### Crystals of space group P6/mmm: net spin moment per atom and density of states near the Fermi level

For 7 crystals of space group P6/mmm, we calculated net spin moment per atom and density of states near the Fermi level with LDA in VASP. The results are in the table. Mean atomic masses come from the formulas, not from the calculations.

```
crystal	net moment per atom (μB)	DOS within 0.2 eV of the Fermi level (states/eV per atom)	mean atomic mass (u)
Cs2Co3SN2	0.4	1.6	62.84
SrNi5	0.0	1.4	63.51
CaNi5	0.0	1.4	55.59
LaNi5	0.0	1.2	72.06
NiAu	0.2	1.0	127.83
CdCo	0.6	1.0	85.67
CoSb	0.1	0.8	90.35
```

Across the table, the density of states near the Fermi level ranges from 0.8 states/eV per atom for CoSb to 1.6 states/eV per atom for Cs2Co3SN2. Crystals with a higher density of states near the Fermi level mostly have a lower mean atomic mass. Not all crystals follow this. Cs2Co3SN2 has a higher density of states near the Fermi level than CaNi5, 1.6 states/eV per atom against 1.4 states/eV per atom. Its mean atomic mass, 62.84 u, is still higher than the 55.59 u of CaNi5.